## Density of states near the Fermi level and work function of films with (001) faces that contain germanium

CP2K 2026.2 calculations with PBE gave the density of states near the Fermi level and work function of the 16 films with (001) faces that contain germanium tabulated below. Before these calculations, each structure was relaxed with PBEsol.

```
crystal           crystal structure                     film  DOS within 0.2 eV of the Fermi level (states/eV per atom)  work function (eV)
Ni2SiGe(001)                   P2_1                    9.2 Å                                                      0.319               4.585
W3Si4Ge2(001)                  C2/m                   18.0 Å                                                      0.390               4.121
NiRuGe2(001)                 P2_1/m                   12.6 Å                                                      0.399               4.511
RhGe(001)                      Pnma                   16.1 Å                                                      0.426               4.453
MnAlGe(001)                       –  12 Å, Al at the surface                                                      0.427               4.858
Ni4SiGe3(001)                     –  12 Å, Si at the surface                                                      0.428               4.425
CoPtSiGe(001)                  P2_1                   11.0 Å                                                      0.439               5.253
Mn2AlGaGe2(001)                   –  12 Å, Ga at the surface                                                      0.441               4.903
NiGe(001)                         –  12 Å, Ge at the surface                                                      0.458               4.434
PtGe2(001)                     Pnnm                    5.8 Å                                                      0.502               4.601
Mn2AlInGe2(001)                   –  12 Å, In at the surface                                                      0.519               4.592
NiPdSiGe(001)                P2_1/m                    6.0 Å                                                      0.527               4.486
Pt2W5Si5Ge3(001)                  –  12 Å, Pt at the surface                                                      0.570               5.050
WSiGe(001)                        –  12 Å, Ge at the surface                                                      0.617               4.358
Hf3Co2Ge3(001)                 Cmcm                   19.7 Å                                                      0.686               4.446
TiSiGe(001)                    C2/c                    4.3 Å                                                      0.760               4.020
```

In this table, the work function does not follow the density of states near the Fermi level in any clear way. Of these crystals, TiSiGe(001) has the highest density of states near the Fermi level, at 0.760 states/eV per atom, and Ni2SiGe(001) the lowest density of states near the Fermi level, at 0.319 states/eV per atom.